I ran r2SCAN+SOC calculations in the unnamed code for 10 crystals that contain gallium. The table gives their mean nearest-neighbour distance and minimum direct gap. Unlike the other columns, the mean atomic mass is fixed by the formula.

\begin{tabular}{lrrrr}
\hline
crystal & structure & mean atomic mass (u) & mean nearest-neighbour distance (Å) & minimum direct gap (eV) \\
\hline
Ga3Sb2As & Imm2 & 87.94 & 2.527 & 0.2 \\
Ga3Sb2P & Imm2 & 80.61 & 2.464 & 0.4 \\
GaAlAs2 & P3m1 & 61.64 & 2.454 & 1.1 \\
NaGaSnS4 & I-4 & 48.52 & 2.372 & 2.9 \\
GaAgSnS4 & I-4 & 60.65 & 2.343 & 1.9 \\
LiGaSnS4 & I-4 & 46.23 & 2.325 & 2.7 \\
GaAlN2 & P4/mmm & 31.18 & 2.066 & 2.9 \\
ScGa3N4 & P-43m & 38.77 & 1.978 & 2.9 \\
Ga3AlN4 & P3m1 & 36.52 & 1.923 & 2.8 \\
GaCuO2 & R-3m & 41.32 & 1.884 & 2.1 \\
\hline
\end{tabular}

- Ga3Sb2As has the largest mean nearest-neighbour distance in the table, at 2.527 Å. GaCuO2 has the smallest, at 1.884 Å.
- Crystals with a higher mean atomic mass mostly have a larger mean nearest-neighbour distance as well. It is a tendency, not a strict rule.
- GaCuO2 is one case that doesn't fit. Its mean atomic mass of 41.32 u is higher than the 31.18 u of GaAlN2. Its mean nearest-neighbour distance of 1.884 Å is smaller than the 2.066 Å of GaAlN2.